For 7 crystals with the cubic perovskite structure, the volume per atom, elastic constant C12 and Poisson's ratio were calculated with vdW-DF-cx in SIESTA and are given below.

| crystal | volume per atom (Å³) | C12 (GPa) | Poisson's ratio |
|---|---|---|---|
| KHgCl3 | 28.2 | 26 | 0.36 |
| LaAuO3 | 14.1 | 92 | 0.39 |
| CsNbSe3 | 27.2 | 33 | 0.26 |
| CsSnCl3 | 34.8 | 8 | 0.31 |
| CsSnBr3 | 39.8 | 6 | 0.30 |
| CsSnI3 | 48.1 | 4 | 0.29 |
| KPbCl3 | 34.7 | 9 | 0.36 |

Volume per atom and elastic constant C12 put the crystals in exactly opposite orders. Within one group, the elastic constant C12 falls with each heavier member of the series CsSnCl3 8 GPa, CsSnBr3 6 GPa, CsSnI3 4 GPa.

The 3 crystals that contain tin have a mean elastic constant C12 of 6 GPa. For the others, the mean is 40 GPa. LaAuO3 marks the upper end of the elastic constant C12 range with 92 GPa, and CsSnI3 the lower end with 4 GPa.